**Computed band gaps of selected crystals of three elements**

Listed below are the calculated band gaps of 9 crystals of three elements. The calculations were done with HSE06@PBE in GPAW. All structures were taken from an earlier relaxation with PBEsol. The mean atomic mass is given for reference. It depends only on the formula and was not computed.

| crystal | mean atomic mass (u) | band gap (eV) |
|---|---|---|
| CdAsP (I2_12_12_1) | 72.8 | 1.1 |
| GeSn2N4 (P2_1/m) | 52.3 | 1.8 |
| AgNbO3 (C2/m) | 49.8 | 2.9 |
| AlGa7N8 (P-4m2) | 39.2 | 3.3 |
| Li2SnCl6 (Fm-3m) | 38.4 | 3.5 |
| ZrSiO4 (P2_12_12) | 30.6 | 5.1 |
| NaTaO3 (R-3) | 50.4 | 6.6 |
| MgAl2O4 (Cmcm) | 20.3 | 7.1 |
| KNaF2 (R-3m) | 25.0 | 8.3 |

Looking down the table, one sees that the band gap mostly runs opposite to the mean atomic mass: crystals with a higher mean atomic mass usually have a smaller band gap. A comparison of NaTaO3 with AlGa7N8 runs against this tendency: NaTaO3 has a higher mean atomic mass (50.4 u against 39.2 u), and yet its band gap, 6.6 eV, is larger than the 3.3 eV of AlGa7N8. Although the mean atomic mass of AgNbO3 (49.8 u) is close to that of NaTaO3 (50.4 u), the two differ clearly in band gap, with 2.9 eV and 6.6 eV.